On the defect formation energy, maximum shift of a host atom, gap between filled and empty levels and outward shift of the neighbours of point defects in crystals that contain aluminium

In the table that follows, 13 point defects in crystals that contain aluminium are listed together with their defect formation energy, maximum shift of a host atom, gap between filled and empty levels and outward shift of the neighbours, as calculated with r2SCAN+D3(BJ) in the unnamed plane-wave code.

| crystal | crystal structure | defect | defect formation energy (eV) | max. shift of a host atom (Å) | gap between filled and empty levels (eV) | mean outward shift of neighbours (Å) |
|---|---|---|---|---|---|---|
| AlB2PN2 | Cm | N vacancy (next to 2 B), cell of 35 atoms | 3.39 | 0.60 | 0.000 | 0.18 |
| AlGa3In3Sb7 | R3m | In-on-Ga antisite (site 2 of 3), cell of 42 atoms | -0.06 | 0.16 | 0.063 | 0.13 |
| YAl6GaIn4N12 | P1 | N vacancy (site 8 of 12), cell of 23 atoms | 5.33 | 0.16 | 0.000 | 0.05 |
| Al4Se3S | P3m1 | Se vacancy (site 1 of 3), cell of 31 atoms | 3.69 | 0.21 | 0.896 | -0.20 |
| AlP | zinc blende | P vacancy, cell of 53 atoms | 4.87 | 0.15 | 0.000 | -0.15 |
| AlBN2 | Pmc2_1 | N vacancy (next to 2 Al and 2 B), cell of 63 atoms | 5.00 | 0.27 | 0.926 | 0.01 |
| Al2GaN3 | Cmc2_1 | Ga-on-Al antisite (site 2 of 2), cell of 48 atoms | 1.97 | 0.05 | 3.919 | 0.05 |
| Al2GaInN4 | I-4 | In-on-Ga antisite, cell of 40 atoms | 1.22 | 0.16 | 2.529 | 0.16 |
| AlGa2Te3 | C2/m | Te vacancy (next to 3 Ga), cell of 35 atoms | 2.77 | 0.71 | 1.079 | -0.21 |
| Al3Ga5Se4S4 | P3m1 | Al-on-Ga antisite (site 2 of 5), cell of 48 atoms | -0.32 | 0.06 | 1.163 | 0.00 |
| Y3Sc2Al3O12 | Ia-3d | Sc-on-Al antisite, cell of 80 atoms | -0.35 | 0.19 | 5.119 | 0.18 |
| Al4Ga2P3N3 | P3m1 | N vacancy (site 1 of 3), cell of 47 atoms | 4.43 | 0.42 | 0.000 | -0.02 |
| AlGa7Se5S3 | P3m1 | S vacancy (site 2 of 3), cell of 47 atoms | 3.71 | 0.25 | 0.627 | -0.25 |

- A tendency is seen for the gap between filled and empty levels to decrease as the defect formation energy increases: crystals with a higher defect formation energy mostly show a smaller gap between filled and empty levels.
- The tendency does not hold for the N vacancy in AlBN2 and the N vacancy in AlB2PN2. Here the N vacancy in AlBN2 has the higher defect formation energy (5.00 eV, against 3.39 eV for the N vacancy in AlB2PN2), but its gap between filled and empty levels, 0.926 eV, is larger than the 0.000 eV found for the N vacancy in AlB2PN2.
- Another deviation is observed for the Te vacancy in AlGa2Te3 and the In-on-Ga antisite in AlGa3In3Sb7. Of the two, the higher defect formation energy belongs to the Te vacancy in AlGa2Te3, at 2.77 eV against -0.06 eV, whereas the gap between filled and empty levels of the Te vacancy in AlGa2Te3 is larger, at 1.079 eV against 0.063 eV.
- The 3 crystals that contain phosphorus have a mean defect formation energy of 4.23 eV, while the mean for the remaining crystals is 2.30 eV.

In each case the defect is neutral, and the energy is calculated for atoms exchanged with the pure elements.